For 7 crystals with the antifluorite structure, we calculated the Debye temperature, elastic constant C12, elastic constant C44 and lattice parameter a with r2SCAN+D3(BJ), using VASP, and the results are collected in the table below.

| crystal | elastic Debye temperature (K) | C12 (GPa) | C44 (GPa) | a (Å) |
|---|---|---|---|---|
| Ba2Si | 166.15 | 9 | 8.04 | 7.98 |
| Sr2Si | 254.26 | 13 | 15.49 | 7.59 |
| Ca2Si | 401.67 | 15 | 23.57 | 7.12 |
| In2Au | 178.28 | 62 | 26.99 | 6.53 |
| Mg2Si | 609.80 | 26 | 53.38 | 6.29 |
| Ga2Au | 127.26 | 84 | 10.19 | 6.07 |
| Al2Au | 311.45 | 102 | 58.62 | 5.98 |

In general, the lattice parameter a is smaller where the elastic constant C12 is higher, although the trend is not strict. Compare In2Au with Mg2Si. The elastic constant C12 is higher for In2Au (62 GPa against 26 GPa), but the lattice parameter a of In2Au is larger (6.53 Å against 6.29 Å). The lattice parameter a grows steadily along Al2Au 5.98 Å, Ga2Au 6.07 Å, In2Au 6.53 Å, in which only one element changes, each time to the next member down its group.